### Crystals that contain gallium, computed volume per atom, density and formation energy

For 11 crystals that contain gallium, volume per atom, density and formation energy were calculated with AM05, using SIESTA. The results are tabulated below.

| crystal | structure | volume per atom (Å³) | density (g/cm³) | formation energy (eV/atom) |
|---|---|---|---|---|
| CaGa2Te4 | Cccm | 31.2 | 5.247 | -0.690 |
| Al2GaInTe4 | I222 | 28.4 | 5.471 | -0.190 |
| GaIn5As6 | Cm | 27.8 | 5.450 | -0.233 |
| Al2Ga3Sb3As2 | R3m | 26.9 | 4.806 | -0.197 |
| Sc2GaInSe6 | P-3m1 | 25.9 | 4.793 | -0.935 |
| GaTlAsP | Pmm2 | 25.4 | 6.209 | -0.063 |
| YGaP2 | P-4m2 | 25.4 | 3.609 | -0.553 |
| Ga2SbP | Cm | 24.6 | 4.931 | -0.193 |
| ZnGa4 | P4/nbm | 17.7 | 6.442 | 0.020 |
| GaAg2Au | P-6m2 | 16.7 | 11.959 | -0.050 |
| SrGaNO2 | P4/mmm | 12.4 | 5.458 | -1.193 |

A higher formation energy generally goes with a higher density, though not in every case. Al2Ga3Sb3As2 and SrGaNO2 go against this tendency. Al2Ga3Sb3As2 has the higher formation energy (-0.197 eV/atom against -1.193 eV/atom), yet its density is lower: 4.806 g/cm³ against 5.458 g/cm³. Of all entries, GaAg2Au shows the highest density (11.959 g/cm³) and YGaP2 the lowest (3.609 g/cm³).